Table of elastic constant C11 and bulk modulus for crystals that contain sulfur

Calculations with PET-OMat-S in UPET gave the elastic constant C11 and bulk modulus of the 8 crystals that contain sulfur listed here. Unlike the other columns, the mean atomic mass was derived from the formula rather than calculated.

```
crystal	C11 (GPa)	bulk modulus (GPa)	mean atomic mass (u)
Mg2ZrVS6 (R3)	113.06	71.17	38.31
LiYS2 (I-42d)	33.16	31.89	39.99
ZnS (wurtzite)	122.89	73.14	48.72
Ga2SiS (I-42d)	93.38	59.81	49.90
VSn3S8 (R-3m)	66.10	37.33	55.30
TaSbS8 (P422)	108.15	45.97	55.92
Cd3HgSeS3 (P3m1)	73.39	50.26	89.12
GaTlSeS (P4/mmm)	108.79	50.70	96.28
```

No crystal in the table exceeded ZnS in bulk modulus, which came to 73.14 GPa, and none fell below LiYS2, at 31.89 GPa. Crystals with a higher bulk modulus tended to have a higher elastic constant C11 as well. Compared with TaSbS8, Ga2SiS had a higher bulk modulus, 59.81 GPa against 45.97 GPa, but a lower elastic constant C11, 93.38 GPa against 108.15 GPa, contrary to the tendency.